Calculated basal-plane lattice thermal conductivity at 300 K, density and volume per atom of crystals that contain phosphorus

Here we compare 6 crystals that contain phosphorus in terms of their basal-plane lattice thermal conductivity at 300 K, density and volume per atom. The values were computed with r2SCAN, using the unnamed plane-wave code.

| crystal | structure | basal-plane lattice thermal conductivity at 300 K (W/(m K)) | density (g/cm³) | volume per atom (Å³) |
|---|---|---|---|---|
| CdGeP2 | I-42d | 14 | 4.565 | 22.5 |
| Al2In3P5 | R3m | 35 | 3.898 | 23.6 |
| Al5Sb3P2 | R3m | 31 | 3.635 | 25.7 |
| Al6SbAs4P | P3m1 | 48 | 3.619 | 23.5 |
| Al2GaInP4 | P-4m2 | 38 | 3.471 | 21.7 |
| Al5SbAsP3 | R3m | 42 | 3.115 | 22.6 |

On the whole, the basal-plane lattice thermal conductivity at 300 K is lower in crystals whose density is higher, although not in every case. The tendency breaks down for Al2In3P5 and Al5Sb3P2: Al2In3P5 has the higher density of the two (3.898 g/cm³ against 3.635 g/cm³), yet its basal-plane lattice thermal conductivity at 300 K (35 W/(m K)) is higher than that of Al5Sb3P2 (31 W/(m K)).